For 11 films with (010) faces we calculated electron affinity, minimum direct gap and ionisation energy with PBEsol, using Quantum ESPRESSO, and collected the results in the table.

| crystal | crystal structure | film | electron affinity (eV) | minimum direct gap (eV) | ionisation energy (eV) |
|---|---|---|---|---|---|
| ZrHfO4(010) | Pc | 10.1 Å | 3.6 | 3.522 | 7.09 |
| YTlBr4(010) | Cmmm | 15.7 Å | 3.6 | 2.794 | 6.42 |
| ZnSiN2(010) | Pna2_1 | 9.4 Å | 3.6 | 2.709 | 6.12 |
| GaIn4AsP4(010) | Cm | 4.1 Å | 3.7 | 1.649 | 5.37 |
| KAgO2(010) | P2_1/c | 3.7 Å | 2.6 | 1.594 | 3.88 |
| Al3Ga2P4N(010) | Cm | 7.4 Å | 4.2 | 1.488 | 5.56 |
| ScAlIn2N4(010) | – | 9 Å, Al at the surface | 4.0 | 1.081 | 4.81 |
| SiGe3(010) | Imm2 | 6.5 Å, H-capped | 3.7 | 0.830 | 4.48 |
| ScAlN2(010) | C2/m | 7.6 Å | 3.2 | 0.793 | 3.87 |
| YGa2InN4(010) | – | 12 Å, Y at the surface | 2.3 | 0.718 | 3.04 |
| SiGe(010) | Ama2 | 22.2 Å, H-capped | 3.9 | 0.565 | 4.50 |

For the minimum direct gap, the two ends of the table are SiGe(010) at 0.565 eV and ZrHfO4(010) at 3.522 eV. The ionisation energy and the minimum direct gap tend to rise together: a higher ionisation energy usually comes with a larger minimum direct gap. ScAlIn2N4(010) and KAgO2(010) go against this. The ionisation energy is 4.81 eV for ScAlIn2N4(010) and 3.88 eV for KAgO2(010), while the minimum direct gap is 1.081 eV for ScAlIn2N4(010) and 1.594 eV for KAgO2(010), so ScAlIn2N4(010) has the smaller minimum direct gap despite its higher ionisation energy. Likewise, SiGe(010) has a higher ionisation energy than ScAlN2(010) (4.50 eV and 3.87 eV), but the minimum direct gap of SiGe(010) is smaller, at 0.565 eV for SiGe(010) against 0.793 eV for ScAlN2(010).